GPAW calculations with rSCAN gave the densities of states near the Fermi level of the 13 crystals that contain hafnium set out in the table. These runs used structures relaxed previously with PBE. The column of mean atomic mass comes from the chemical formula, not from the calculations.

```
crystal     structure  mean atomic mass (u)  DOS within 0.2 eV of the Fermi level (states/eV per atom)
CaHfH6           R-3m                 28.08                                                      0.053
SrHfH6           R-3m                 34.02                                                      0.061
HfTa2Si6         C222                 78.77                                                      0.202
HfNiSi2        Pmn2_1                 73.34                                                      0.256
HfNbSi2Ge2         C2                 78.80                                                      0.270
HfTaSi2Ge2         C2                 93.48                                                      0.271
HfTa3NbC5        Imm2                 87.43                                                      0.273
Hf2CrN3         P-3m1                 75.17                                                      0.286
HfN         rock salt                 96.25                                                      0.302
HfTaNbC3         I4mm                 81.40                                                      0.305
HfTiSi2Ge2         C2                 71.30                                                      0.328
HfTaSiGe         Pmmm                115.04                                                      0.388
Hf4InAg          C2/m                156.11                                                      0.460
```

The highest density of states near the Fermi level in the table belongs to Hf4InAg (0.460 states/eV per atom), and the lowest to CaHfH6 (0.053 states/eV per atom). On the whole, crystals with a higher mean atomic mass also have a higher density of states near the Fermi level. The tendency is not without exceptions. It does not hold for HfTaSi2Ge2 against HfTiSi2Ge2: mean atomic mass 93.48 u against 71.30 u, but density of states near the Fermi level 0.271 states/eV per atom against 0.328 states/eV per atom, so the density of states near the Fermi level of HfTaSi2Ge2 is lower.

These results do not establish that each crystal can be made. Some have only ever been proposed on paper.